Calculations with r2SCAN+D3(BJ) in VASP 6.6.1 yield the density and mean nearest-neighbour distance of 10 crystals that contain hafnium, which the table collects. The mean atomic mass requires no calculation of the crystal. It follows from the formula alone.

\begin{tabular}{lrrr}
\hline
crystal & mean atomic mass (u) & density (g/cm³) & mean nearest-neighbour distance (Å) \\
\hline
Hf3SnSe2S6 (C2/m) & 84 & 5.94 & 2.560 \\
Hf2CS2 (I4/mmm) & 87 & 7.09 & 2.365 \\
HfTe2 (P6\_3/mmc) & 145 & 7.76 & 2.896 \\
Hf4PtSe8S2 (P3m1) & 107 & 7.46 & 2.606 \\
ZrHfTi2Se8 (P3m1) & 83 & 5.85 & 2.615 \\
Hf3Te2Se3S (Cm) & 118 & 7.33 & 2.664 \\
HfTe5 (Cmcm) & 136 & 6.76 & 2.882 \\
HfTiSe4 (P2/m) & 90 & 6.39 & 2.585 \\
HfSnCl8 (P2) & 58 & 3.60 & 2.377 \\
Hf2TiTe2Se4 (P3m1) & 108 & 6.96 & 2.671 \\
\hline
\end{tabular}

No crystal here exceeds HfTe2 in density, and none falls below HfSnCl8. On the whole, a higher mean atomic mass goes with a higher density.

Compare HfTe5 and Hf4PtSe8S2: the first has the higher mean atomic mass, 136 u against 107 u, but its density is lower, 6.76 g/cm³ against 7.46 g/cm³. Although the atoms of HfTe5 are heavier, it is the less dense of the two because they take up more room: 33.43 Å³ per atom against 23.82 Å³ for Hf4PtSe8S2.